Using LDA in VASP 6.6.1, we calculated the density and mean nearest-neighbour distance of 17 crystals of three elements, and the results are listed below. Mean atomic mass needs no calculation of the crystal. It is fixed by the formula.

| crystal | structure | mean atomic mass (u) | density (g/cm³) | mean nearest-neighbour distance (Å) |
|---|---|---|---|---|
| In2BiSb | P-4m2 | 140.1 | 6.6 | 2.8275 |
| HfTiH4 | P4/mmm | 38.4 | 8.4 | 1.9298 |
| SiSeS | P2/m | 46.4 | 4.0 | 2.3501 |
| VW2N3 | R32 | 76.8 | 13.5 | 2.1075 |
| CaCu2Si2 | I4/mmm | 44.7 | 4.8 | 2.4881 |
| Hg5Te2S3 | I4/mmm | 135.4 | 9.8 | 2.6655 |
| Ni3PtSi4 | R3 | 60.4 | 8.5 | 2.3452 |
| HfSeS | P-3m1 | 96.5 | 7.3 | 2.5741 |
| GeSnTe2 | Imma | 111.6 | 6.6 | 2.9998 |
| YCuO2 | R-3m | 46.1 | 5.2 | 1.9019 |
| RbZnF3 | cubic perovskite | 41.6 | 5.3 | 2.1846 |
| LaAgSb2 | P4/nmm | 122.6 | 8.2 | 2.9807 |
| TiSn3O8 | C222 | 44.3 | 5.7 | 1.9862 |
| WSiSn | Cm | 110.2 | 11.3 | 2.6473 |
| Ga3Sb2As | I-4m2 | 87.9 | 5.6 | 2.5424 |
| NbMoO4 | P-42_1m | 42.1 | 6.3 | 1.9738 |
| In2Ge2O5 | P-3m1 | 50.5 | 6.5 | 2.2169 |

Of all entries, GeSnTe2 has the largest mean nearest-neighbour distance at 2.9998 Å, and YCuO2 has the smallest mean nearest-neighbour distance at 1.9019 Å. On the whole, mean nearest-neighbour distance and mean atomic mass go together here: where the mean nearest-neighbour distance is larger, the mean atomic mass is usually higher too.

Counterexample: CaCu2Si2, mean nearest-neighbour distance 2.4881 Å, mean atomic mass 44.7 u, against VW2N3, mean nearest-neighbour distance 2.1075 Å, mean atomic mass 76.8 u. The mean nearest-neighbour distance is larger for CaCu2Si2, the mean atomic mass lower. RbZnF3 also breaks the pattern relative to YCuO2. With 2.1846 Å, its mean nearest-neighbour distance is larger than the 1.9019 Å of YCuO2, while its mean atomic mass is lower, at 41.6 u compared with 46.1 u.